Please find below the formation energy and effective hole mass of 12 crystals that contain aluminium, which I calculated with WC in SIESTA. The mean atomic mass is simply derived from the formula and is not a calculated result.

| crystal | formation energy (eV/atom) | hole mass (mₑ) | mean atomic mass (u) |
|---|---|---|---|
| AlGa6As3P4 (R3m) | -0.389 | 0.178 | 56.7 |
| Al3GaOs2 (C2) | -0.442 | 0.187 | 88.5 |
| Al3Ga2As4P (Imm2) | -0.431 | 0.198 | 55.1 |
| Al2SbAs (P3m1) | -0.272 | 0.216 | 62.7 |
| Al5Sb2P3 (R3m) | -0.337 | 0.249 | 47.1 |
| Al2AsP (R3m) | -0.529 | 0.270 | 40.0 |
| Al5Sb3AsP (Cm) | -0.277 | 0.318 | 60.6 |
| Al2Ga3InP6 (P3m1) | -0.401 | 0.319 | 47.0 |
| AlInS3 (R3c) | -0.894 | 0.656 | 47.6 |
| Li3AlGa2SO5 (P1) | -2.047 | 1.039 | 24.9 |
| AlGaIn2O6 (P-6m2) | -2.093 | 1.737 | 42.2 |
| TaNbAl2O8 (Cm) | -2.973 | 2.734 | 38.0 |

Crystals with a higher mean atomic mass tend, on the whole, to have a smaller effective hole mass. For AlInS3 and Al2AsP the tendency is reversed. The mean atomic mass is 47.6 u for AlInS3 and 40.0 u for Al2AsP, while the effective hole mass is 0.656 mₑ and 0.270 mₑ, so that the effective hole mass of AlInS3 is larger despite its higher mean atomic mass. In the table, TaNbAl2O8 has the largest effective hole mass and AlGa6As3P4 the smallest effective hole mass, with values of 2.734 mₑ and 0.178 mₑ respectively. Taking separately the 3 crystals that contain oxygen, I find a mean effective hole mass of 1.837 mₑ, compared with 0.288 mₑ for the other crystals.